# Table of minimum optical phonon frequency, isotopically pure lattice thermal conductivity at 300 K and band gap for crystals that contain phosphorus

For 8 crystals that contain phosphorus, we calculated the minimum optical phonon frequency, isotopically pure lattice thermal conductivity at 300 K and band gap with r2SCAN, using the unnamed code. The results are collected in the table below.

```
crystal,min. optical phonon at Γ (cm⁻¹),"lattice thermal conductivity at 300 K, single isotopes (W/(m K))",band gap (eV)
Al2Ga3P5 (R3m),60,50.0,1.88
AlGa4P5 (R3m),60,60.7,1.87
AlInP2 (Pmn2_1),59,31.4,1.86
Al3GaInP5 (R3m),54,36.1,1.46
Ga5As3P2 (R3m),49,34.5,1.35
Al2Ga2SbP3 (Amm2),58,28.0,0.55
GaInSbP (P3m1),41,8.9,0.00
Ga3BiP2 (P3m1),39,9.7,0.00
```

Splitting the table helps here: 5 crystals contain aluminium, with a mean band gap of 1.52 eV, while the other crystals average 0.45 eV. In most cases, the crystal with the larger band gap also has the higher minimum optical phonon frequency. Compare Al3GaInP5 and Al2Ga2SbP3: Al3GaInP5 has a larger band gap, 1.46 eV against 0.55 eV, and still its minimum optical phonon frequency of 54 cm⁻¹ is lower than the 58 cm⁻¹ of Al2Ga2SbP3. The calculations do not establish that all of these crystals can be made, and a few of them exist only on paper.